Data for germanium-doped crystals: maximum gap near the Fermi level, distance to the site's neighbours and change in volume per atom

The following table contains calculated values of the maximum gap near the Fermi level, distance to the site's neighbours and change in volume per atom for 14 germanium-doped crystals. The calculations were carried out in the unnamed code with PBE.

```
crystal     crystal structure                                                                defect  max. gap near the Fermi level (eV)  mean distance to neighbours (Å)  change in volume (%)
InAlN2                   P3m1  Ge-doped, +1.5% biaxial strain in the (0001) plane, cell of 36 atoms                                0.99                             1.92                  -0.8
GaInHgTe4                 I-4                                            Ge-doped, cell of 35 atoms                                0.36                             2.75                  -0.7
Al2Os                  I4/mmm   Ge-doped, −1.6% biaxial strain in the (001) plane, cell of 48 atoms                                0.40                             2.81                  -0.1
Y2ScInN4                I-4m2                                            Ge-doped, cell of 32 atoms                                0.38                             2.36                   0.1
SrFe2P4O14                P-1                                            Ge-doped, cell of 42 atoms                                0.86                             1.91                   0.1
Al2AsP                     Cm                                            Ge-doped, cell of 48 atoms                                1.10                             2.47                   0.2
AlGaSbAs                  R3m  Ge-doped, +0.8% biaxial strain in the (0001) plane, cell of 28 atoms                                0.36                             2.50                   0.4
SiSn                      R3m                                            Ge-doped, cell of 30 atoms                                0.24                             2.67                   0.4
AlGa2In2P5              I-4m2                                            Ge-doped, cell of 50 atoms                                0.85                             2.58                   0.5
Sr3As2O8                 R-3m                                            Ge-doped, cell of 26 atoms                                3.75                             1.77                   0.6
Mg2SiSnO6                  R3                                            Ge-doped, cell of 70 atoms                                3.36                             1.93                   0.8
GaN                  wurtzite                                            Ge-doped, cell of 36 atoms                                1.55                             1.92                   1.1
GaAlN2                   P3m1                                            Ge-doped, cell of 32 atoms                                2.11                             1.99                   1.8
AlInO3               P6_3/mmc                                            Ge-doped, cell of 30 atoms                                1.56                             1.96                   2.3
```

As a rule, the crystals with the larger distance to the site's neighbours are those with the smaller maximum gap near the Fermi level. An exception is found in Ge-doped GaAlN2 and Ge-doped SrFe2P4O14: Ge-doped GaAlN2 has the larger distance to the site's neighbours of the two (1.99 Å against 1.91 Å), yet its maximum gap near the Fermi level is larger than that of Ge-doped SrFe2P4O14 (2.11 eV against 0.86 eV).